### The elastic constant C11, elastic constant C12 and volume per atom of elemental crystals

The table lists 14 elemental crystals with their elastic constant C11, elastic constant C12 and volume per atom. All values were calculated with PBEsol in Quantum ESPRESSO 7.5.

```
crystal  structure  C11 (GPa)  C12 (GPa)  volume per atom (Å³)
Pb         diamond      37.11         27                41.050
Ca             bcc      13.86         18                40.359
Te          P3_121      59.07         14                31.742
Pb             hcp      71.26         43                29.864
Sn             bcc      46.38         60                26.194
Hg          P6/mmm      40.27         38                24.175
Sc             bcc      53.59         57                23.812
Mg            R-3m      65.99         28                22.601
Cd            R-3m      55.42         54                21.172
Cd             fcc      90.54         49                20.733
Ge           Pm-3m     175.92         30                18.989
Ti          P6/mmm     206.42         87                16.474
Pt             fcc     360.94        258                14.977
Zn             fcc     141.16         72                13.982
```

At the top of the range in volume per atom is Pb (diamond), with 41.050 Å³. At the bottom is Zn, with 13.982 Å³. The elastic constant C11 and the volume per atom tend to move in opposite directions. A higher elastic constant C11 usually comes with a smaller volume per atom. An exception to the trend: Te has a higher elastic constant C11 than Hg (59.07 GPa against 40.27 GPa), but a larger volume per atom (31.742 Å³ against 24.175 Å³).